### Crystals of space group R-3m, computed net spin moment per atom and formation energy

Below are the net spin moment per atom and formation energy of 17 crystals of space group R-3m, each obtained from a PBE calculation in VASP.

| crystal | net moment per atom (μB) | formation energy (eV/atom) |
|---|---|---|
| Ca2Al6Ga6Ni5 | 0.00 | -0.358 |
| Rb4CrPtF12 | 0.11 | -2.458 |
| FeMo3 | 0.00 | 0.132 |
| MgCr4Te8 | 0.83 | -0.253 |
| Mn3Pt5SnSb | 1.28 | -0.273 |
| CrCo2Cu | 0.14 | 0.148 |
| Y2Al6CoSi4 | 0.00 | -0.397 |
| MnMo3 | 0.00 | 0.108 |
| LuHfCr7 | 0.00 | 0.194 |
| Fe2Co3Ni3 | 1.55 | 0.059 |
| LaInFeCu4 | 0.00 | -0.113 |
| ScCoNi2 | 0.40 | -0.277 |
| Ta11V2Co13 | 0.10 | -0.236 |
| ZnFe3Si6 | 0.02 | -0.214 |
| LaMg2Ni9 | 0.19 | -0.247 |
| ScGa4Fe3Co8 | 0.94 | -0.266 |
| Mn3SnN | 0.00 | -0.207 |

The net spin moment per atom and the formation energy show no consistent connection here. The highest formation energy belongs to LuHfCr7, at 0.194 eV/atom. The lowest formation energy belongs to Rb4CrPtF12, at -2.458 eV/atom.